Results for crystals of space group I4/mmm that contain fluorine: effective electron mass and volume per atom

The table lists the effective electron mass and volume per atom of 9 crystals of space group I4/mmm that contain fluorine, calculated with PBEsol in the unnamed plane-wave code.

```
crystal,electron mass (mₑ),volume per atom (Å³)
ZnIn2F4,0.4,16.3
NaLi4F5,0.8,9.1
In2Pb3O5F2,0.5,15.6
Cd3Cl4F2,0.3,26.8
Sr2CaMgF8,0.6,13.8
Al2TlAgF8,1.5,13.4
Cd3Br4F2,0.3,29.5
K2Na3F5,0.6,15.3
Li4AgF5,0.9,10.5
```

Where the volume per atom was larger, the effective electron mass was usually smaller. Al2TlAgF8 and NaLi4F5 went against this. Al2TlAgF8 had the larger volume per atom, 13.4 Å³ against 9.1 Å³, but its effective electron mass, 1.5 mₑ, was larger than the 0.8 mₑ of NaLi4F5.